**Crystals of space group Cmmm, calculated volume per atom, maximum zone-centre phonon frequency without LO shift and bulk modulus**

Each row gives volume per atom, maximum zone-centre phonon frequency without LO shift and bulk modulus for one of 13 crystals of space group Cmmm. The numbers were calculated with PBE, using the unnamed code.

<table>
<tr><th>crystal</th><th>volume per atom (Å³)</th><th>max. phonon at Γ, no LO shift (cm⁻¹)</th><th>bulk modulus (GPa)</th></tr>
<tr><td>In3Sn</td><td>27.6</td><td>105.61</td><td>38</td></tr>
<tr><td>InPO4</td><td>10.3</td><td>819.72</td><td>194</td></tr>
<tr><td>Ti2Sn3O10</td><td>11.8</td><td>729.30</td><td>187</td></tr>
<tr><td>Ti6CN5</td><td>9.7</td><td>628.30</td><td>274</td></tr>
<tr><td>WMoSi4</td><td>13.6</td><td>430.86</td><td>212</td></tr>
<tr><td>Zr2TiSiO8</td><td>11.2</td><td>786.81</td><td>216</td></tr>
<tr><td>Al6CoNi3Ru2</td><td>12.5</td><td>390.41</td><td>177</td></tr>
<tr><td>InAsO4</td><td>11.5</td><td>732.99</td><td>162</td></tr>
<tr><td>NbSiO4</td><td>9.9</td><td>843.11</td><td>260</td></tr>
<tr><td>NbGeO4</td><td>10.9</td><td>701.92</td><td>208</td></tr>
<tr><td>Hf2Sn3O10</td><td>12.7</td><td>731.36</td><td>185</td></tr>
<tr><td>Sn3PbO8</td><td>13.1</td><td>677.99</td><td>154</td></tr>
<tr><td>Zr2Sn3O10</td><td>12.8</td><td>721.57</td><td>181</td></tr>
</table>

Of all entries, Ti6CN5 has the highest bulk modulus, 274 GPa. In3Sn has the lowest one, 38 GPa. In this table, the bulk modulus tends to drop as the volume per atom rises. Compare WMoSi4 (volume per atom 13.6 Å³, bulk modulus 212 GPa) with InAsO4 (volume per atom 11.5 Å³, bulk modulus 162 GPa). Here the crystal with the larger volume per atom has the higher bulk modulus. The mean bulk modulus is 131 GPa for the 3 crystals that contain indium. It is 205 GPa for all other entries.